In this section we turn to 8 crystals of three elements, whose volume per atom and density were calculated with SevenNet-0+D3(BJ) using SevenNet 0.13.0 and are set out in the table below. Unlike the other columns, the mean atomic mass requires no calculation of this kind, since it is fixed by the formula alone.

```
crystal,volume per atom (Å³),density (g/cm³),mean atomic mass (u)
ZrSi3S8 (P2/m),19.642,3.04,36.00
MgZn3O4 (Pm),12.094,4.88,35.56
W4Te3Se5 (Cm),22.096,9.48,126.08
ScB7N8 (Cm),9.316,2.59,14.54
La4P2O3 (P-6m2),21.504,5.71,73.95
ZnSnP2 (Pmn2_1),22.473,4.54,61.51
GePbO4 (Pmn2_1),11.931,7.98,57.30
TiSiO4 (F-43m),20.748,1.87,23.32
```

The mean atomic mass and the density tend to go together: where the mean atomic mass is higher, the density is mostly higher as well. A departure from this tendency is seen for ZrSi3S8 and MgZn3O4. Of the two, ZrSi3S8 has the higher mean atomic mass, 36.00 u compared with 35.56 u, whereas its density, 3.04 g/cm³, is lower than the 4.88 g/cm³ of MgZn3O4. That ZrSi3S8 is less dense than MgZn3O4 despite its heavier atoms follows from the room those atoms occupy. The volume per atom is 19.642 Å³ for ZrSi3S8, compared with 12.094 Å³ for MgZn3O4, and because density equals mean atomic mass over volume per atom, this is the whole reason.